For 10 films that contain ruthenium, we collect here the surface energy and mean nearest-neighbour distance as calculated with MACE-MPA-0 using MACE.

```
crystal,crystal structure,film,surface energy (J/m²),mean nearest-neighbour distance (Å)
Hf2NiRu(110),P4/mmm,6.8 Å,1.758,2.694
CoNiRu2(110),Pmmm,8.4 Å,2.146,2.524
RuB2(100),Pmmn,8.6 Å,2.388,1.867
Al3NiRu2(010),Cmmm,18.5 Å,2.131,2.538
Al3CuRu(110),I4mm,8.8 Å,1.208,2.544
RuSi(001),P2_13,11.8 Å,2.044,2.431
NbAlRu2(110),P4/mmm,6.6 Å,2.099,2.639
ZnCoRuGe(110),F-43m,6.2 Å,1.425,2.505
IrRu(11-20),WC type,5.4 Å,3.180,2.609
NiIrRu2Ge2(001),P-4m2,18.7 Å,1.565,2.494
```

Of all entries, Hf2NiRu(110) shows the largest mean nearest-neighbour distance, 2.694 Å, and RuB2(100) the smallest, 1.867 Å. The surface energy does not follow the mean nearest-neighbour distance in any clear way across this set. With a mean nearest-neighbour distance of 2.538 Å for Al3NiRu2(010) and 2.544 Å for Al3CuRu(110), the two are almost alike in this respect, but their surface energy is quite different: 2.131 J/m² against 1.208 J/m².